Below are the formation energy and volume per atom for 12 crystals that contain tellurium. I computed every value with PET-MAD-S 1.6 in UPET.

| crystal | formation energy (eV/atom) | volume per atom (Å³) |
|---|---|---|
| AlGaTeS2 (P4_3) | -0.90 | 25.84 |
| Mg3Hg2Te5 (I-4m2) | -0.74 | 34.44 |
| HfSn3TeSe2S5 (P1) | -0.71 | 25.57 |
| Cd4TeSe3 (Cm) | -0.71 | 30.41 |
| Cd5Te4S (R3m) | -0.60 | 33.11 |
| ZnCd4Te5 (Imm2) | -0.58 | 33.75 |
| Cd4Te2SeS (P2/m) | -0.52 | 24.77 |
| Li6SiTe (Pmmm) | -0.43 | 25.06 |
| ZnHg2TeS2 (Imm2) | -0.41 | 26.63 |
| ZrSnTe4 (P-4m2) | -0.38 | 32.07 |
| AlGa2Cd3Bi3Te3 (Cc) | -0.29 | 33.68 |
| Zn4SnTe4Se (P4mm) | -0.06 | 27.55 |

The volume per atom runs from 24.77 Å³ for Cd4Te2SeS up to 34.44 Å³ for Mg3Hg2Te5. In these crystals the volume per atom and the formation energy look unrelated. Averaged over the 5 crystals that contain sulfur, the volume per atom is 27.18 Å³. For the rest it is 30.99 Å³.